Below are the minimum optical phonon frequency, elastic constant C33 and elastic constant C12 of 18 crystals that contain ruthenium. They were calculated with MACE-MPA-0. The program was MACE.

| crystal | structure | min. optical phonon at Γ (cm⁻¹) | C33 (GPa) | C12 (GPa) |
|---|---|---|---|---|
| PtRu5 | P-3m1 | 63.51 | 590 | 187.13 |
| CoRu7 | P-6m2 | 66.59 | 579 | 186.04 |
| NiRu2 | P-62m | 125.93 | 470 | 209.44 |
| TiRu2Ge | P4/mmm | 131.79 | 450 | 173.43 |
| NiIrRu2 | P3m1 | 97.59 | 426 | 208.95 |
| Co8RhRu | P3m1 | 46.54 | 391 | 153.17 |
| CoRu2Mo | P4/mmm | 113.68 | 385 | 198.09 |
| Ti2FeRu | P4/mmm | 155.36 | 378 | 80.91 |
| Co3NiPtRu5 | P4mm | 61.62 | 366 | 151.94 |
| ZrCrRu2 | P4/mmm | 98.18 | 331 | 164.33 |
| Al2Ru | I4/mmm | 228.57 | 322 | 127.36 |
| Sr2ZrRuO6 | P4/mmm | −79.23 | 299 | 92.02 |
| Mn3In2Ru3C2 | P-4m2 | 72.09 | 247 | 105.94 |
| Co2Cu2Ru | I4/mmm | 96.12 | 236 | 138.48 |
| ErNiRuSi2 | I-4m2 | 107.51 | 235 | 95.54 |
| Ba2SrRu3O9 | P4/mmm | 67.73 | 227 | 133.06 |
| AlCoRu | I4mm | 146.44 | 188 | 80.30 |
| LiCuRu2O6 | R32 | −189.60 | 188 | 174.15 |

As a rule, a higher elastic constant C12 goes with a higher elastic constant C33 in this table. Compare LiCuRu2O6 with Ti2FeRu. The elastic constant C12 is higher for LiCuRu2O6 (174.15 GPa against 80.91 GPa). The elastic constant C33 is lower for LiCuRu2O6 (188 GPa against 378 GPa). This runs against the tendency. The table lists imaginary phonon frequencies as negative numbers. Any negative entry therefore signals an imaginary mode. Such a mode tells us that the structure is not stable in this form.